### Computed values of band gap, maximum zone-centre phonon frequency without LO shift and minimum optical phonon frequency for crystals that contain silicon

My calculations with vdW-DF3-opt2 in Quantum ESPRESSO 7.5 gave the band gap, maximum zone-centre phonon frequency without LO shift and minimum optical phonon frequency of the 9 crystals that contain silicon shown in the table. I added the mean atomic mass for comparison. It is taken from the formula and is not an output of the calculations.

```json
[
  {"crystal": "PtIrSi", "structure": "half-Heusler", "band gap (eV)": 0.00, "max. phonon at Γ, no LO shift (cm⁻¹)": 357, "mean atomic mass (u)": 138, "min. optical phonon at Γ (cm⁻¹)": 183.37},
  {"crystal": "PdPtSi", "structure": "half-Heusler", "band gap (eV)": 0.00, "max. phonon at Γ, no LO shift (cm⁻¹)": 320, "mean atomic mass (u)": 110, "min. optical phonon at Γ (cm⁻¹)": 176.09},
  {"crystal": "SiPb2O4", "structure": "I4/mmm", "band gap (eV)": 1.48, "max. phonon at Γ, no LO shift (cm⁻¹)": 635, "mean atomic mass (u)": 72, "min. optical phonon at Γ (cm⁻¹)": -25.06},
  {"crystal": "SiSe2", "structure": "CdI2 type", "band gap (eV)": 0.33, "max. phonon at Γ, no LO shift (cm⁻¹)": 455, "mean atomic mass (u)": 62, "min. optical phonon at Γ (cm⁻¹)": 126.54},
  {"crystal": "Cd2SiO4", "structure": "I4/mmm", "band gap (eV)": 0.61, "max. phonon at Γ, no LO shift (cm⁻¹)": 791, "mean atomic mass (u)": 45, "min. optical phonon at Γ (cm⁻¹)": 96.97},
  {"crystal": "Si5Sn", "structure": "I-4m2", "band gap (eV)": 0.28, "max. phonon at Γ, no LO shift (cm⁻¹)": 471, "mean atomic mass (u)": 43, "min. optical phonon at Γ (cm⁻¹)": 81.76},
  {"crystal": "Sr2SiO4", "structure": "I4/mmm", "band gap (eV)": 4.19, "max. phonon at Γ, no LO shift (cm⁻¹)": 612, "mean atomic mass (u)": 38, "min. optical phonon at Γ (cm⁻¹)": 147.33},
  {"crystal": "SiS2", "structure": "CdI2 type", "band gap (eV)": 1.31, "max. phonon at Γ, no LO shift (cm⁻¹)": 560, "mean atomic mass (u)": 31, "min. optical phonon at Γ (cm⁻¹)": 229.80},
  {"crystal": "SiO2", "structure": "CdI2 type", "band gap (eV)": 5.98, "max. phonon at Γ, no LO shift (cm⁻¹)": 828, "mean atomic mass (u)": 20, "min. optical phonon at Γ (cm⁻¹)": 541.47}
]
```

I found the highest maximum zone-centre phonon frequency without LO shift for SiO2, at 828 cm⁻¹, while the lowest belongs to PdPtSi, at 320 cm⁻¹. Crystals with a higher maximum zone-centre phonon frequency without LO shift mostly have a larger band gap as well, though this is a tendency and not a strict rule. I noticed at least one case that does not fit. With 791 cm⁻¹, the maximum zone-centre phonon frequency without LO shift of Cd2SiO4 is higher than the 612 cm⁻¹ of Sr2SiO4, but the band gap of Cd2SiO4 is smaller, at 0.61 eV against 4.19 eV. Where the table gives a negative phonon frequency, the frequency is really imaginary. I take this to mean that the structure is not stable in this form.